### Calculated density, band gap and lattice parameter a of crystals with the zinc-blende structure

The 6 crystals with the zinc-blende structure in the table were treated with r2SCAN+D3(BJ)+SOC in the unnamed plane-wave code, and their density, band gap and lattice parameter a are given as calculated. The column of mean atomic mass is fixed by the composition and does not depend on the calculations.

```
crystal  density (g/cm³)  band gap (eV)  a (Å)  mean atomic mass (u)
HgTe               7.903          0.000  6.509                   164
ZnO                5.785          1.113  4.538                    41
ZnTe               5.710          1.609  6.078                    96
ZnSe               5.360          1.818  5.635                    72
AgBr               5.238          1.448  6.198                    94
ZnS                4.198          2.755  5.362                    49
```

- No crystal in the table exceeds HgTe in lattice parameter a, at 6.509 Å, and none falls below ZnO, at 4.538 Å.
- Crystals with a larger lattice parameter a tend to have a higher mean atomic mass as well.
- The trend does not hold for AgBr relative to ZnTe. The lattice parameter a is larger for AgBr (6.198 Å) than for ZnTe (6.078 Å), while the mean atomic mass is lower for AgBr (94 u) than for ZnTe (96 u).